**Computed lattice parameter a and minimum direct gap for crystals of space group P6_3mc**

The table lists the lattice parameter a and minimum direct gap of 10 crystals of space group P6_3mc, which we calculate with HSE06 in VASP.

| crystal | a (Å) | minimum direct gap (eV) |
|---|---|---|
| CuCSN | 3.888 | 3.6 |
| SiGe | 3.914 | 1.5 |
| CdS | 4.164 | 2.1 |
| ZnS | 3.833 | 3.3 |
| MgS | 4.002 | 4.5 |
| SiC | 3.071 | 4.4 |
| CaInAsO | 4.047 | 1.6 |
| SiSn | 4.238 | 1.0 |
| CaGaAsO | 3.901 | 2.5 |
| CaAlAsO | 3.898 | 3.2 |

Of all crystals listed, MgS shows the largest minimum direct gap, at 4.5 eV, while SiSn shows the smallest, at 1.0 eV. The data show a broad trend in which the lattice parameter a is smaller where the minimum direct gap is larger. MgS departs from this trend: its minimum direct gap is larger than that of ZnS (4.5 eV against 3.3 eV), yet its lattice parameter a is larger (4.002 Å against 3.833 Å). In the series CaAlAsO 3.2 eV, CaGaAsO 2.5 eV, CaInAsO 1.6 eV, where only one element moves down its group, the minimum direct gap falls at every step.